Calculated distance to the site's neighbours, substitution energy and change in volume per atom of point defects in crystals that contain nitrogen

This table covers 10 point defects in crystals that contain nitrogen. Their distance to the site's neighbours, substitution energy and change in volume per atom were calculated with MACE-MPA-0 using MACE.

```
crystal,crystal structure,defect,mean distance to neighbours (Å),substitution energy (eV),change in volume (%)
Hf5Si3N,P6_3/mcm,"Zr-doped, cell of 36 atoms",2.763,-0.1,0.2
Ca2InN,Cmcm,"O-doped, cell of 32 atoms",2.451,-4.2,-0.6
YSc2N3,P-3m1,"C-doped, cell of 24 atoms",2.371,3.6,1.1
Ti3InN4,Pm-3m,"O-doped, cell of 32 atoms",2.350,-1.9,0.9
NbN,WC type,"Lu-doped, cell of 36 atoms",2.290,0.2,1.0
GaN,wurtzite,"As-doped, cell of 36 atoms",2.284,3.6,4.7
ZrHfN2,Pm,"C-doped, cell of 24 atoms",2.269,1.2,0.2
ZrHfTiN3,P3m1,"V-doped, cell of 24 atoms",2.183,1.5,-0.6
B3PN2,P3m1,"S-doped, cell of 24 atoms",1.895,1.9,7.0
Sr3MnN3,P6_3/m,"B-doped, cell of 28 atoms",1.818,3.0,1.8
```

A higher substitution energy goes, on the whole, with a larger change in volume per atom. V-doped ZrHfTiN3 runs against this tendency: its substitution energy of 1.5 eV is higher than that of O-doped Ti3InN4 (-1.9 eV), yet its change in volume per atom, -0.6 %, is smaller than the 0.9 % of O-doped Ti3InN4.

For these energies, the defects are taken as neutral and atoms are exchanged with the pure elements.